**Elastic constant C13, elastic constant C11 and volume per atom across crystals that contain selenium**

Here are 8 crystals that contain selenium. We calculated their elastic constant C13, elastic constant C11 and volume per atom with PBEsol, using VASP.

```
crystal            C13 (GPa)  C11 (GPa)  volume per atom (Å³)
MoSnSe4 (I-4)             13      21.32                29.778
RbLaSe2 (R-3m)            21      67.06                33.025
Ge2TeSe (R3m)             29     111.18                23.997
CdSe3C (R-3c)             35      83.94                22.873
AlGaSe3 (R32)             44     127.03                20.838
Mg2HgSe2S (I-4m2)         46      79.54                25.751
Mg3SeS2 (I-4m2)           49      84.21                23.678
Zn2SeS (P4/mmm)           62     144.02                17.136
```

- The volume per atom runs from 17.136 Å³ for Zn2SeS up to 33.025 Å³ for RbLaSe2.
- Put the volume per atom next to the elastic constant C11. Mostly, when one goes up, the other goes down.
- But look at Ge2TeSe and CdSe3C. Ge2TeSe has the larger volume per atom, 23.997 Å³ against 22.873 Å³. Yet its elastic constant C11 is higher: 111.18 GPa against 83.94 GPa.